# The calculated distance to the site's neighbours and change in volume per atom of a set of point defects in crystals that contain germanium

Here are 17 point defects in crystals that contain germanium, each with its distance to the site's neighbours and change in volume per atom as calculated using r2SCAN in the unnamed code.

```
crystal      crystal structure                      defect  mean distance to neighbours (Å)  change in volume (%)
Si6GeC                     R3m   P-doped, cell of 32 atoms                            2.064                  -0.2
CaAu2Ge2                I4/mmm  As-doped, cell of 25 atoms                            2.705                   0.4
Zr3GeO8                   Cmmm   N-doped, cell of 24 atoms                            2.121                   1.0
SiGe2SnO8                 Cmm2                    12.5% Ga                            1.970                   0.6
Mg2Ge             antifluorite  Bi-doped, cell of 48 atoms                            2.911                   1.5
RhGe                     P2_13  Sn-doped, cell of 32 atoms                            2.890                   1.2
Ge                     diamond  Ag-doped, cell of 32 atoms                            2.494                   0.8
Fe2Co3Ge                 P-3m1  Cr-doped, cell of 36 atoms                            2.525                   0.0
Ag2HgGeTe3S                 Cm  As-doped, cell of 32 atoms                            2.490                   0.3
CdGeP2                   I-42d  Cl-doped, cell of 32 atoms                            2.768                   1.8
Zn2SiGeAs4                 I-4  Bi-doped, cell of 32 atoms                            2.747                   2.8
Ge3N4                   P6_3/m  Mn-doped, cell of 42 atoms                            1.850                   0.2
Si2Ge3Sn                  P3m1  In-doped, cell of 48 atoms                            2.567                  -0.2
Si3GeO8                   Immm  Al-doped, cell of 48 atoms                            1.860                  -0.3
Co2SiGe                   P2_1                      25% Sb                            2.718                   6.2
Si2Ge9C                   P3m1  Sn-doped, cell of 36 atoms                            2.570                   1.8
SiGe                      P3m1   P-doped, cell of 24 atoms                            2.397                  -0.5
```

On the whole, crystals with a larger distance to the site's neighbours also have a larger change in volume per atom, though the rule is not strict. One pair that breaks the pattern is In-doped Si2Ge3Sn and SiGe2SnO8 with 12.5% Ga. Although In-doped Si2Ge3Sn has a larger distance to the site's neighbours (2.567 Å, compared with 1.970 Å for SiGe2SnO8 with 12.5% Ga), its change in volume per atom is smaller (-0.2 %, compared with 0.6 %).